This table contains 9 crystals that contain niobium with their shear modulus, Debye temperature and minimum optical phonon frequency, calculated with SevenNet-l3i5 in SevenNet.

| crystal | structure | shear modulus (GPa) | elastic Debye temperature (K) | min. optical phonon at Γ (cm⁻¹) |
|---|---|---|---|---|
| BaSrNb2O6 | Fm-3m | 74.18 | 485.44 | 66 |
| Na2TaNbO6 | R3 | 51.71 | 437.60 | 71 |
| Ba2ZrNbO6 | Fm-3m | 72.61 | 462.80 | 90 |
| Ca2Nb2O7 | Cmc2_1 | 46.39 | 463.03 | 53 |
| Ta2NbV2C5 | Immm | 156.44 | 607.16 | 90 |
| TiNbMo2 | P2/m | 28.97 | 247.12 | 105 |
| TiTaNb2O8 | Pm | 72.33 | 495.09 | 73 |
| Na2TaNbO6 | P4/m | 97.41 | 593.65 | -124 |
| Ti4NbN5 | C2/m | 132.15 | 730.99 | 131 |

Crystals with a higher Debye temperature tend to have a higher shear modulus. One exception: Debye temperature is 463.03 K for Ca2Nb2O7 and 437.60 K for Na2TaNbO6 (R3), while shear modulus is 46.39 GPa for Ca2Nb2O7 and 51.71 GPa for Na2TaNbO6 (R3), so the shear modulus of Ca2Nb2O7 is lower despite its higher Debye temperature.

Negative values in the phonon frequency table denote imaginary frequencies. A structure with an imaginary frequency is not stable in the given form.